**Exercise: density of states near the Fermi level and defect formation energy across nitrogen vacancies**

Using VASP with r2SCAN, density of states near the Fermi level and defect formation energy were computed for 15 nitrogen vacancies, and these values make up the table below.

```
crystal    crystal structure                                               defect  DOS within 0.4 eV of the Fermi level (states/eV per atom)  defect formation energy (eV)
NbN                  WC type                          N vacancy, cell of 35 atoms                                                       0.22                         2.095
Ta4N5                   I4/m            N vacancy (5-fold site), cell of 35 atoms                                                       0.22                         0.561
Nb3CN2                 P-6m2                          N vacancy, cell of 23 atoms                                                       0.33                         4.135
Ti3Nb2CN4                 Cm            N vacancy (site 3 of 4), cell of 29 atoms                                                       0.39                         2.812
Ti2CN                   R-3m                          N vacancy, cell of 27 atoms                                                       0.29                         2.904
ZrHf3N4               P4/mmm  N vacancy (next to 2 Hf and 4 Zr), cell of 31 atoms                                                       0.28                         3.288
ZrTiNbN3                Imm2            N vacancy (site 1 of 3), cell of 29 atoms                                                       0.40                         2.901
Ti2AlN3                 C2/m            N vacancy (site 3 of 4), cell of 35 atoms                                                       0.26                         3.401
Nb2W2CN3                  Pm            N vacancy (site 1 of 3), cell of 23 atoms                                                       0.29                         3.477
TaNb3N4                 Imm2  N vacancy (next to 5 Nb and 1 Ta), cell of 31 atoms                                                       0.28                         3.368
Hf2Ti2C3N               R-3m                          N vacancy, cell of 31 atoms                                                       0.23                         3.017
Ta3CN2                   R32                          N vacancy, cell of 23 atoms                                                       0.41                         4.068
Zr3TiN4                Pm-3m  N vacancy (next to 2 Ti and 4 Zr), cell of 31 atoms                                                       0.39                         3.462
V6WN7                    R-3            N vacancy (next to 6 V), cell of 27 atoms                                                       0.42                         0.900
ZrNb3C2N2               P3m1           N vacancy (next to 6 Nb), cell of 31 atoms                                                       0.35                         2.340
```

Reading down the column, the N vacancy in Nb3CN2 has the highest defect formation energy, 4.135 eV, and the N vacancy in Ta4N5 the lowest, 0.561 eV. Comparing defect formation energy with density of states near the Fermi level row by row, no consistent pattern appears. Similar defect formation energy does not guarantee similar density of states near the Fermi level, as the N vacancy in Ti2CN (2.904 eV, 0.29 states/eV per atom) and the N vacancy in ZrTiNbN3 (2.901 eV, 0.40 states/eV per atom) show.